Calculations with rev-vdW-DF2 in Quantum ESPRESSO 7.5 supply the ionisation energy and electron affinity of 17 sheets that contain lead, and the table collects the results.

| crystal | form | ionisation energy (eV) | electron affinity (eV) |
|---|---|---|---|
| PbHClO | 2 layers | 6.11 | 3.19 |
| CdPbBr4 | 2 layers | 6.95 | 4.26 |
| PbSb2Te4 | single layer | 5.28 | 4.48 |
| PbSe | 2 layers | 4.65 | 3.55 |
| PbIF | 2 layers | 6.57 | 4.53 |
| PbBr2 | turned 180°, Br over a deeper Br | 7.16 | 4.50 |
| PbBi2Te4 | parallel, Te over Te | 5.43 | 4.56 |
| PbSeO3 | 2 layers | 6.12 | 2.93 |
| PbBrF | 2 layers | 7.24 | 4.50 |
| CdPb3O4 | 2 layers | 4.27 | 2.92 |
| PbBi2Se4 | single layer | 6.21 | 5.25 |
| SnPbCl2O2 | 2 layers | 7.18 | 5.11 |
| V2PbO6 | 2 layers | 7.74 | 5.75 |
| SnPb2O3 | single layer | 4.66 | 2.43 |
| Pb3SO6 | 2 layers | 6.69 | 3.83 |
| SnPbO2 | 4 layers | 4.95 | 4.07 |
| GePbS3 | 2 layers | 6.07 | 4.23 |

On the whole, the electron affinity and the ionisation energy rise together: where the electron affinity is larger, the ionisation energy is mostly higher too, with some exceptions. PbBi2Te4 and Pb3SO6 run against this tendency. PbBi2Te4 has the larger electron affinity (4.56 eV against 3.83 eV), while its ionisation energy of 5.43 eV is lower than the 6.69 eV of Pb3SO6.